This table covers 15 point defects in crystals that contain phosphorus. Their maximum shift of a host atom and outward shift of the neighbours were calculated in the chgnet package at the CHGNet 0.3.0 level.

```json
[
  {"crystal": "Al8As5P3", "crystal structure": "Pm", "defect": "As vacancy (site 2 of 5), cell of 31 atoms", "max. shift of a host atom (Å)": 0.27, "mean outward shift of neighbours (Å)": 0.25},
  {"crystal": "AlIn5P6", "crystal structure": "Pm", "defect": "In-on-P antisite (site 6 of 6), cell of 24 atoms", "max. shift of a host atom (Å)": 0.36, "mean outward shift of neighbours (Å)": 0.23},
  {"crystal": "Fe3PO7", "crystal structure": "R3m", "defect": "Fe vacancy, cell of 32 atoms", "max. shift of a host atom (Å)": 0.33, "mean outward shift of neighbours (Å)": 0.21},
  {"crystal": "Y2Sc2AlPN4", "crystal structure": "Imm2", "defect": "Y vacancy (site 2 of 2), cell of 29 atoms", "max. shift of a host atom (Å)": 0.17, "mean outward shift of neighbours (Å)": 0.14},
  {"crystal": "ZnGeP2", "crystal structure": "I-42d", "defect": "Ge-on-P antisite, cell of 40 atoms", "max. shift of a host atom (Å)": 0.13, "mean outward shift of neighbours (Å)": 0.10},
  {"crystal": "Al5SbAs3P", "crystal structure": "Imm2", "defect": "As vacancy (site 2 of 3), cell of 29 atoms", "max. shift of a host atom (Å)": 0.23, "mean outward shift of neighbours (Å)": 0.07},
  {"crystal": "Al4GaAsP4", "crystal structure": "R3m", "defect": "Al vacancy (site 3 of 4), cell of 69 atoms", "max. shift of a host atom (Å)": 0.09, "mean outward shift of neighbours (Å)": 0.04},
  {"crystal": "Li2Fe2AsP", "crystal structure": "P4mm", "defect": "Li-on-P antisite, cell of 24 atoms", "max. shift of a host atom (Å)": 0.28, "mean outward shift of neighbours (Å)": 0.01},
  {"crystal": "Ga2InSbP2", "crystal structure": "I-4m2", "defect": "Sb vacancy, cell of 29 atoms", "max. shift of a host atom (Å)": 0.09, "mean outward shift of neighbours (Å)": -0.01},
  {"crystal": "AlInP2", "crystal structure": "R3m", "defect": "P vacancy (next to 1 Al and 3 In), cell of 27 atoms", "max. shift of a host atom (Å)": 0.13, "mean outward shift of neighbours (Å)": -0.05},
  {"crystal": "Al7GaP8", "crystal structure": "R3m", "defect": "P vacancy (site 8 of 8), cell of 47 atoms", "max. shift of a host atom (Å)": 0.16, "mean outward shift of neighbours (Å)": -0.09},
  {"crystal": "Al3Ga2Sb3P2", "crystal structure": "R3m", "defect": "Ga vacancy (site 1 of 2), cell of 39 atoms", "max. shift of a host atom (Å)": 0.26, "mean outward shift of neighbours (Å)": -0.18},
  {"crystal": "In4Sb2AsP", "crystal structure": "Pmm2", "defect": "Sb vacancy (site 1 of 2), cell of 31 atoms", "max. shift of a host atom (Å)": 0.21, "mean outward shift of neighbours (Å)": -0.19},
  {"crystal": "Al6As5P", "crystal structure": "Pm", "defect": "Al vacancy (site 2 of 6), cell of 23 atoms", "max. shift of a host atom (Å)": 0.41, "mean outward shift of neighbours (Å)": -0.19},
  {"crystal": "AlGa2As2P", "crystal structure": "Pm", "defect": "Ga vacancy (site 2 of 4), cell of 23 atoms", "max. shift of a host atom (Å)": 0.38, "mean outward shift of neighbours (Å)": -0.31}
]
```

For these crystals, knowing the maximum shift of a host atom says little about the outward shift of the neighbours.